This table collects calculated mean nearest-neighbour distance and ionisation energy for 10 films with (001) faces, obtained with PBEsol in Quantum ESPRESSO 7.5.

```
crystal        crystal structure                    film  mean nearest-neighbour distance (Å)  ionisation energy (eV)
BaCl2(001)                  Pnma                   4.7 Å                                3.009                    7.76
LaNbO4(001)               I4_1/a                  11.5 Å                                1.953                    6.89
CaCl2(001)                  Pnnm                  10.3 Å                                2.638                    6.77
Si5Se2O8(001)                  –  9 Å, Se at the surface                                1.681                    6.48
TiO2(001)               P4_2/mnm                   8.8 Å                                1.800                    6.39
CdS2(001)                   Pa-3                   6.3 Å                                2.263                    5.12
ZrSO(001)                  P2_13                  11.4 Å                                2.177                    4.78
FeF2(001)                 rutile                   5.6 Å                                1.922                    4.43
ZrTiO4(001)                 P2_1                  15.2 Å                                1.969                    4.29
Ba2HfO4(001)              I4/mmm                  13.3 Å                                2.263                    3.82
```

Among these crystals, the ionisation energy is highest for BaCl2(001) (7.76 eV) and lowest for Ba2HfO4(001) (3.82 eV). Comparing the ionisation energy with the mean nearest-neighbour distance across the table reveals no clear pattern.